Computed values of volume per atom and minimum direct gap for crystals of space group P3_221

VASP calculations with PBE+D4 provided the volume per atom and minimum direct gap of the 6 crystals of space group P3_221 in the table. Values of the mean atomic mass were not calculated but follow from the composition stated in the formula.

```
crystal  volume per atom (Å³)  mean atomic mass (u)  minimum direct gap (eV)
Se                       24.3                  79.0                    0.489
HgS                      23.8                 116.3                    1.254
S                        23.6                  32.1                    2.170
HgTe                     30.3                 164.1                    0.593
HgSe                     25.9                 139.8                    0.661
SiO2                     12.6                  20.0                    6.093
```

Crystals with a higher mean atomic mass generally have a larger volume per atom as well. HgS departs from this tendency: its mean atomic mass is higher than that of Se (116.3 u against 79.0 u), yet its volume per atom is smaller (23.8 Å³ against 24.3 Å³). Averaged over the 3 crystals that contain mercury, the volume per atom is 26.7 Å³. Over the other crystals it is 20.2 Å³.